## Maximum atomic spin moment and gap between filled and empty levels for point defects in crystals that contain oxygen

The maximum atomic spin moment and gap between filled and empty levels given below for 7 point defects in crystals that contain oxygen were obtained from revPBE calculations performed with VASP. Prior to these calculations, the geometries were optimised with PBE.

| crystal | crystal structure | defect | max. spin moment of an atom (μB) | gap between filled and empty levels (eV) |
|---|---|---|---|---|
| Al3InO6 | R3 | 4.17% N | 0.507 | 1.04 |
| TiSiO4 | Cmmm | Si vacancy, cell of 23 atoms | 0.836 | 0.00 |
| Zr3HfO8 | P-4m2 | Zr vacancy (site 1 of 2), cell of 47 atoms | 0.571 | 0.25 |
| ZrHfO4 | P-4m2 | Bi-doped, cell of 24 atoms | 0.167 | 0.20 |
| HfO2 | P2_1/c | 25% Ta | 0.578 | 0.00 |
| Fe2PbAs2H2O10 | C2/m | 25% Pt | 3.973 | 0.00 |
| Y2SiGeO7 | Cm | Cl-doped, cell of 33 atoms | 0.253 | 0.49 |

Crystals with a larger gap between filled and empty levels generally have a smaller maximum atomic spin moment, although the trend is not without exceptions. A comparison of Al3InO6 with 4.17% N and Bi-doped ZrHfO4 runs against this tendency. Al3InO6 with 4.17% N has the larger gap between filled and empty levels of the two (1.04 eV against 0.20 eV), while its maximum atomic spin moment (0.507 μB) is larger than that of Bi-doped ZrHfO4 (0.167 μB).